This table collects the calculated band gap, ionisation energy and electron affinity of 13 films with (001) faces. All values come from PBE calculations carried out in VASP. The structures used had previously been relaxed with PBEsol.

```json
[
  {"crystal": "ZrTiO4(001)", "crystal structure": "I4_1/a", "film": "10.4 Å", "band gap (eV)": 3.031, "ionisation energy (eV)": 7.4, "electron affinity (eV)": 4.32},
  {"crystal": "LuVO4(001)", "crystal structure": "I4_1/a", "film": "11.0 Å", "band gap (eV)": 2.519, "ionisation energy (eV)": 7.3, "electron affinity (eV)": 4.83},
  {"crystal": "SiO2(001)", "crystal structure": "rutile", "film": "4.0 Å", "band gap (eV)": 2.036, "ionisation energy (eV)": 6.9, "electron affinity (eV)": 4.87},
  {"crystal": "LiAlO2(001)", "crystal structure": "P4_12_12", "film": "6.3 Å", "band gap (eV)": 3.890, "ionisation energy (eV)": 6.3, "electron affinity (eV)": 2.45},
  {"crystal": "TiO2(001)", "crystal structure": "P4_2/mnm", "film": "4.4 Å", "band gap (eV)": 1.371, "ionisation energy (eV)": 5.4, "electron affinity (eV)": 3.98},
  {"crystal": "RuP4(001)", "crystal structure": "P-1", "film": "18.6 Å", "band gap (eV)": 0.412, "ionisation energy (eV)": 5.0, "electron affinity (eV)": 4.63},
  {"crystal": "Si(001)", "crystal structure": "diamond", "film": "10.9 Å, H-capped", "band gap (eV)": 1.180, "ionisation energy (eV)": 5.0, "electron affinity (eV)": 3.84},
  {"crystal": "GeTe(001)", "crystal structure": "rock salt", "film": "10.7 Å", "band gap (eV)": 0.502, "ionisation energy (eV)": 4.6, "electron affinity (eV)": 4.12},
  {"crystal": "PbS(001)", "crystal structure": "rock salt", "film": "8.9 Å", "band gap (eV)": 0.926, "ionisation energy (eV)": 4.3, "electron affinity (eV)": 3.42},
  {"crystal": "MgSnS2(001)", "crystal structure": "–", "film": "10 Å, Sn at the surface", "band gap (eV)": 0.677, "ionisation energy (eV)": 4.2, "electron affinity (eV)": 3.57},
  {"crystal": "Ge(001)", "crystal structure": "Cmcm", "film": "19.8 Å, H-capped", "band gap (eV)": 0.237, "ionisation energy (eV)": 4.2, "electron affinity (eV)": 3.93},
  {"crystal": "SnTe(001)", "crystal structure": "rock salt", "film": "15.7 Å", "band gap (eV)": 0.248, "ionisation energy (eV)": 4.0, "electron affinity (eV)": 3.78},
  {"crystal": "RbAuTe(001)", "crystal structure": "Pmma", "film": "7.2 Å", "band gap (eV)": 1.262, "ionisation energy (eV)": 3.6, "electron affinity (eV)": 2.35}
]
```

- The values of electron affinity span the interval between RbAuTe(001), with 2.35 eV, and SiO2(001), with 4.87 eV.
- There is a general tendency for a larger electron affinity to be accompanied by a higher ionisation energy.
- Ge(001) is an exception: its electron affinity is larger than that of LiAlO2(001) (3.93 eV against 2.45 eV), yet its ionisation energy is lower (4.2 eV against 6.3 eV).